Point defects in crystals that contain oxygen and their calculated maximum atomic spin moment and maximum gap near the Fermi level

The following data cover 10 point defects in crystals that contain oxygen. For each crystal they give the maximum atomic spin moment and maximum gap near the Fermi level, calculated with PBE0@PBE in GPAW. All calculations start from structures that had been relaxed with PBE.

```
crystal	crystal structure	defect	max. spin moment of an atom (μB)	max. gap near the Fermi level (eV)
Y2TaNbO8	C2	Hf-doped, cell of 24 atoms	0.639	3.83
ZrHfO4	P-4m2	Zr vacancy, cell of 23 atoms	0.416	3.44
La2YAlO6	R-3	16.7% N	0.269	3.12
YTaO4	P2_1	Y interstitial, cell of 25 atoms	0.345	3.03
SnSiO4	C222_1	Si vacancy, cell of 23 atoms	0.640	3.68
LaLuO3	P3m1	Hf-doped, cell of 30 atoms	0.128	3.87
ZrHfGe2O8	I-4	Ge vacancy (site 1 of 2), cell of 23 atoms	0.427	3.40
Zr3HfO8	Amm2	6.25% N	0.227	3.20
SiO2	P4_12_12	Si vacancy, cell of 23 atoms	0.561	3.79
HfGeO4	Cmmm	Ge vacancy, cell of 23 atoms	0.604	2.92
```

Knowing the maximum atomic spin moment of a crystal in this table says little about its maximum gap near the Fermi level. The maximum atomic spin moment ranges from 0.128 μB for Hf-doped LaLuO3 to 0.640 μB for the Si vacancy in SnSiO4.